## Calculated Fermi velocity and density of states near the Fermi level for crystals of two elements

For 18 crystals of two elements, the Fermi velocity and density of states near the Fermi level were calculated with r2SCAN using VASP, and the results are collected in the table below. Prior to these calculations, all structures had been relaxed using PBE+D3(BJ). Of the quantities tabulated, only the mean atomic mass is obtained from the formula rather than calculated.

| crystal | mean Fermi velocity (×10⁵ m/s) | mean atomic mass (u) | DOS within 0.2 eV of the Fermi level (states/eV per atom) |
|---|---|---|---|
| TaAs2 (I4/mmm) | 9.5 | 110.26 | 0.41 |
| InSe (rock salt) | 8.6 | 96.90 | 0.48 |
| WP2 (I4/mmm) | 7.1 | 81.93 | 0.53 |
| WSe3 (ReO3 type) | 5.9 | 105.19 | 0.67 |
| TaSe2 (CdI2 type) | 5.9 | 112.96 | 0.46 |
| TaS2 (CdI2 type) | 5.8 | 81.69 | 0.45 |
| CuSe (NiAs type) | 5.7 | 71.26 | 0.59 |
| CuSe (zinc blende) | 5.5 | 71.26 | 0.78 |
| NiTe (R-3m) | 5.4 | 93.15 | 0.63 |
| CuSe (P4/nmm) | 4.9 | 71.26 | 0.66 |
| WGe2 (I4/mmm) | 4.8 | 109.70 | 0.21 |
| CoS (P4/nmm) | 3.9 | 45.50 | 0.61 |
| CuS (P4/nmm) | 3.6 | 47.80 | 0.85 |
| NiS (P4/nmm) | 3.6 | 45.38 | 0.99 |
| VS2 (CdI2 type) | 3.4 | 38.35 | 0.67 |
| AuO2 (fluorite) | 3.4 | 76.32 | 0.80 |
| TaS2 (R3m) | 2.9 | 81.69 | 0.70 |
| NbS2 (R3m) | 2.5 | 52.34 | 0.84 |

The Fermi velocity and the density of states near the Fermi level broadly move in opposite directions: entries whose Fermi velocity is higher mostly have a density of states near the Fermi level that is lower. An exception is WSe3 compared with WGe2: although the Fermi velocity of WSe3 is higher (5.9 ×10⁵ m/s against 4.8 ×10⁵ m/s), its density of states near the Fermi level is higher (0.67 states/eV per atom against 0.21 states/eV per atom).